Minimum optical phonon frequency, elastic constant C44 and elastic constant C33 of crystals of three elements

Below are 9 crystals of three elements with their minimum optical phonon frequency, elastic constant C44 and elastic constant C33. Each value was calculated in UPET with PET-OMat-S.

| crystal | min. optical phonon at Γ (cm⁻¹) | C44 (GPa) | C33 (GPa) |
|---|---|---|---|
| Hg3TeSe2 (P3m1) | 18.7 | 11.52 | 65 |
| HgCdTe2 (R3m) | 24.1 | 11.63 | 58 |
| Zn2TeS (R3m) | 45.3 | 18.68 | 99 |
| Al6AsP5 (P3m1) | 55.6 | 38.22 | 163 |
| La2BiSb (R-3m) | 83.1 | 38.36 | 67 |
| Li3PO4 (I-42m) | 242.5 | 62.60 | 101 |
| Ta2NbP3 (P-62c) | −64.7 | 71.36 | 276 |
| Zn2AlCu3 (P4/mmm) | 103.7 | 86.78 | 134 |
| Mn3CoSi4 (R3) | 187.4 | 125.20 | 351 |

Crystals with a higher elastic constant C33 mostly have a higher elastic constant C44 as well. There are exceptions. Al6AsP5 is an exception. Its elastic constant C33 is higher than that of Li3PO4 (163 GPa against 101 GPa). Yet its elastic constant C44 is lower: 38.22 GPa against 62.60 GPa.

Negative entries in the phonon table mark imaginary frequencies. A structure with an imaginary frequency is not stable in the form given here.